For 13 point defects in crystals that contain sulfur I computed the distance to the site's neighbours, density of states near the Fermi level and change in volume per atom using PBE+D3(BJ) as implemented in GPAW 26.7.0. The values are collected below.

| crystal | crystal structure | defect | mean distance to neighbours (Å) | DOS within 0.4 eV of the Fermi level (states/eV per atom) | change in volume (%) |
|---|---|---|---|---|---|
| WMoTe2S2 | Pm | 25% Sb | 2.73 | 0.37 | 1.2 |
| TaMoSe2S2 | P3m1 | Nb-doped, cell of 24 atoms | 2.51 | 0.48 | 0.9 |
| VWTe2S2 | P3m1 | Bi-doped, cell of 24 atoms | 2.93 | 0.37 | 0.5 |
| TiMoS4 | P-6m2 | Nb-doped, cell of 24 atoms | 2.43 | 0.40 | 0.4 |
| NbWS4 | P-6m2 | 25% Sb | 2.99 | 0.23 | 5.4 |
| NbSnS4 | P-3m1 | Al-doped, cell of 24 atoms | 2.41 | 0.43 | −3.6 |
| NbWSe2S2 | P3m1 | As-doped, cell of 24 atoms | 2.57 | 0.42 | 0.3 |
| TaVS4 | P-6m2 | Nb-doped, cell of 24 atoms | 2.45 | 0.53 | −0.3 |
| TiS2 | CdI2 type | 25% Sc, +3% biaxial strain in the (0001) plane | 2.51 | 0.24 | −0.2 |
| PtTeS | P3m1 | 25% Sb | 2.66 | 0.30 | 5.7 |
| Sn2TeSeS2 | P3m1 | 25% Ga, +1% biaxial strain in the (0001) plane | 2.92 | 0.25 | 2.1 |
| TaWSeS3 | P3m1 | Sb-doped, cell of 24 atoms | 2.67 | 0.24 | 2.2 |
| NbMoSeS3 | P3m1 | P-doped, cell of 24 atoms | 2.43 | 0.39 | 0.0 |

On the whole, the distance to the site's neighbours is smaller where the density of states near the Fermi level is higher. WMoTe2S2 with 25% Sb does not fit this: its density of states near the Fermi level is higher than that of TiS2 with 25% Sc (0.37 states/eV per atom against 0.24 states/eV per atom), yet its distance to the site's neighbours is larger (2.73 Å against 2.51 Å). The highest density of states near the Fermi level here belongs to Nb-doped TaVS4, at 0.53 states/eV per atom. At the other end is NbWS4 with 25% Sb, with 0.23 states/eV per atom.